The table lists the electronic permittivity and volume per atom of 16 crystals that contain bismuth, which I calculated with PBEsol in Quantum ESPRESSO 7.5.

| crystal | electronic relative permittivity | volume per atom (Å³) |
|---|---|---|
| LiBiF6 (R-3) | 2.5 | 13.8 |
| AgBiF4 (Pmn2_1) | 3.6 | 14.2 |
| TlBiCl4 (Cmmm) | 4.1 | 34.5 |
| Cs2AgBiCl6 (Fm-3m) | 4.5 | 30.4 |
| SrBi2O6 (P-31m) | 4.5 | 16.0 |
| YV2BiO8 (I-4m2) | 5.0 | 13.7 |
| Ba2TaBiO6 (C2/m) | 5.6 | 15.5 |
| BiVO4 (I4_1/amd) | 5.7 | 14.2 |
| YBi2ClO4 (P4/mmm) | 5.8 | 16.3 |
| PbBiClO2 (Cmcm) | 6.0 | 19.2 |
| Ca2BiI (P3m1) | 6.4 | 38.9 |
| BiSbO4 (Cmmm) | 6.5 | 14.3 |
| AgBiO2 (P6_3/mmc) | 6.7 | 18.1 |
| BiCN2F (Cmcm) | 6.8 | 12.7 |
| ZrCoBi (half-Heusler) | 20.1 | 19.3 |
| NbRuBi (half-Heusler) | 25.0 | 20.2 |

Knowing the electronic permittivity of a crystal here says little about its volume per atom. Ca2BiI and BiSbO4 are almost equal in electronic permittivity, at 6.4 and 6.5. Their volumes per atom, 38.9 Å³ and 14.3 Å³, are clearly apart. Of all entries, NbRuBi shows the highest electronic permittivity, at 25.0, while the lowest electronic permittivity belongs to LiBiF6, at 2.5.